Calculated values of density of states near the Fermi level and work function are given below for 8 films that contain silver. All calculations were performed with optB88-vdW in VASP. The crystal structures had been relaxed beforehand with PBE.

```
crystal,crystal structure,film,DOS within 0.2 eV of the Fermi level (states/eV per atom),work function (eV)
AgSe(110),–,"10 Å, Se at the surface",0.94,6.044
Ag5Te2Se3(110),–,"10 Å, Te at the surface",0.89,5.584
Ag5Se3Br2(110),–,"10 Å, Br at the surface",0.77,6.088
AlAg(11-20),R-3m,4.4 Å,0.69,4.682
Li2AgSn(110),Heusler,9.2 Å,0.40,3.788
Cu3Ag3Sb2(100),–,"9 Å, Ag at the surface",0.30,4.630
CdAg2(001),Immm,9.0 Å,0.27,4.507
Ag3Sb(100),Pmmn,9.8 Å,0.22,4.651
```

Crystals with a higher density of states near the Fermi level mostly have a larger work function as well. An exception is seen for Li2AgSn(110) and Ag3Sb(100): Li2AgSn(110) has the higher density of states near the Fermi level of the two (0.40 states/eV per atom against 0.22 states/eV per atom), yet its work function is smaller (3.788 eV against 4.651 eV).

A mean work function of 5.905 eV is found for the 3 crystals that contain selenium. For the others, the mean is 4.452 eV. The largest work function in the table is found for Ag5Se3Br2(110) (6.088 eV), the smallest for Li2AgSn(110) (3.788 eV).